Calculated lattice parameter a and band gap of crystals of space group P2_1 that contain oxygen

Calculated values of lattice parameter a and band gap follow for 13 crystals of space group P2_1 that contain oxygen. Method: PBE. Program: CP2K 2026.2.

| crystal | a (Å) | band gap (eV) |
|---|---|---|
| WMoO6 | 3.986 | 1.324 |
| SiAsPO7 | 4.463 | 2.652 |
| HfTiO4 | 4.998 | 2.540 |
| ZrTiO4 | 5.037 | 2.569 |
| AlPO4 | 5.065 | 5.426 |
| LuTaO4 | 5.144 | 3.313 |
| ZrHfO4 | 5.147 | 3.676 |
| YTaO4 | 5.189 | 3.230 |
| SiPbO4 | 5.305 | 0.939 |
| TiSiO4 | 5.667 | 3.590 |
| HfSiO4 | 5.816 | 4.982 |
| Hf2S3O | 5.821 | 1.343 |
| Zr2TeSO2 | 5.926 | 1.635 |

The band gap and the lattice parameter a show no obvious connection here. WMoO6 and Hf2S3O have nearly the same band gap (1.324 eV and 1.343 eV) but clearly different lattice parameter a: 3.986 Å against 5.821 Å.